The table below lists the work function and surface energy of 13 films with (001) faces. All values were calculated with PBEsol in VASP.

```
crystal        crystal structure    film  work function (eV)  surface energy (J/m²)
Ga3Os(001)              P4_2/mnm   6.7 Å                4.55                  2.061
Pt(001)                      fcc   3.9 Å                5.84                  2.237
NiPdSi2(001)              P2_1/m   5.8 Å                4.62                  1.901
ZrSi(001)                   Pnma   7.9 Å                3.95                  2.512
Ti2FeS4(001)                C2/m  10.1 Å                5.05                  1.707
Au(001)                   I4/mmm   8.6 Å                4.97                  1.423
Zr4HfN5(001)                I4/m   6.8 Å                2.27                  1.619
MoB(001)                    Cmcm  10.7 Å                4.39                  3.812
TiPtSi(001)                 Pnma  14.7 Å                4.34                  2.561
Ti3CN2(001)                 Immm   4.5 Å                3.22                  3.087
Al12W(001)                  Im-3   7.5 Å                4.11                  1.308
SrIn2Pt(001)                Cmcm  11.8 Å                3.94                  1.003
Ti2SiGe3(001)               P2/c   8.7 Å                4.00                  1.804
```

The surface energy spans from 1.003 J/m² for SrIn2Pt(001) to 3.812 J/m² for MoB(001). The work function and the surface energy show no clear relation in this table. Although MoB(001) (4.39 eV) and TiPtSi(001) (4.34 eV) hardly differ in work function, the surface energy is 3.812 J/m² for the first and 2.561 J/m² for the second.